Calculated volume per atom and Fermi velocity of crystals of two elements

The volume per atom and Fermi velocity of 16 crystals of two elements were obtained from PBE calculations run in CP2K, and the results are tabulated here.

| crystal | structure | volume per atom (Å³) | mean Fermi velocity (×10⁵ m/s) |
|---|---|---|---|
| AlIn | P4/mmm | 22.35 | 14.62 |
| AuBi2 | P6/mmm | 28.27 | 9.63 |
| PtSn | NiAs type | 21.24 | 9.18 |
| InP | WC type | 22.25 | 8.37 |
| PdSb | zinc blende | 28.02 | 7.46 |
| PtSi | I-4m2 | 15.87 | 7.37 |
| AlW | Imma | 15.47 | 5.25 |
| ScAg2 | I4/mmm | 18.96 | 5.09 |
| VC | rock salt | 8.97 | 4.65 |
| MnRh | CsCl type | 14.16 | 3.84 |
| ScPt3 | Cu3Au type | 16.03 | 3.80 |
| AlMo3 | Immm | 15.66 | 3.76 |
| ZrHf | CsCl type | 22.60 | 3.74 |
| AgRu3 | I4/mmm | 14.72 | 3.51 |
| LaMg | CsCl type | 32.09 | 3.41 |
| MgNb | CsCl type | 19.12 | 3.29 |

No crystal in the table had a volume per atom above that of LaMg, which was 32.09 Å³, or below that of VC, which was 8.97 Å³. The volumes per atom did not follow the Fermi velocities in any clear way.